Values of distance to the site's neighbours and maximum gap near the Fermi level for point defects in crystals that contain silicon

This table contains calculated distance to the site's neighbours and maximum gap near the Fermi level for 11 point defects in crystals that contain silicon. Method: r2SCAN. Code: unnamed code.

```
crystal     crystal structure                      defect  mean distance to neighbours (Å)  max. gap near the Fermi level (eV)
Si4Ge5Sn                I-4m2   B-doped, cell of 30 atoms                             2.14                                0.28
Si3Ge                    P2/m  Al-doped, cell of 32 atoms                             2.44                                0.54
SiGe                     P3m1  Al-doped, cell of 24 atoms                             2.44                                0.55
Mg2Si2AsP3                 C2                     16.7% S                             2.48                                1.23
SiGe4SnN8                 I-4  In-doped, cell of 28 atoms                             2.10                                1.27
Si7SnC8                 F-43m  Sb-doped, cell of 32 atoms                             2.10                                1.77
SiC                    P6_3mc                    3.12% Sn                             2.07                                2.00
Ca2SiO4                I4/mmm  Se-doped, cell of 35 atoms                             2.31                                4.51
YScSi2O7                   C2  Al-doped, cell of 33 atoms                             1.75                                4.73
SiN2                     Pa-3  Sn-doped, cell of 48 atoms                             2.07                                5.26
SiO2                    I-42d  Ga-doped, cell of 48 atoms                             1.81                                6.16
```

The distance to the site's neighbours is largest for Mg2Si2AsP3 with 16.7% S and smallest for Al-doped YScSi2O7, at 2.48 Å and 1.75 Å respectively. Crystals with a larger maximum gap near the Fermi level tend to have a smaller distance to the site's neighbours. The trend does not hold for Mg2Si2AsP3 with 16.7% S relative to B-doped Si4Ge5Sn: maximum gap near the Fermi level 1.23 eV against 0.28 eV, distance to the site's neighbours 2.48 Å against 2.14 Å. The crystal with the larger maximum gap near the Fermi level thus has the larger distance to the site's neighbours. Crystals that contain oxygen (3 in the table) average 1.96 Å in distance to the site's neighbours, against 2.23 Å for the others.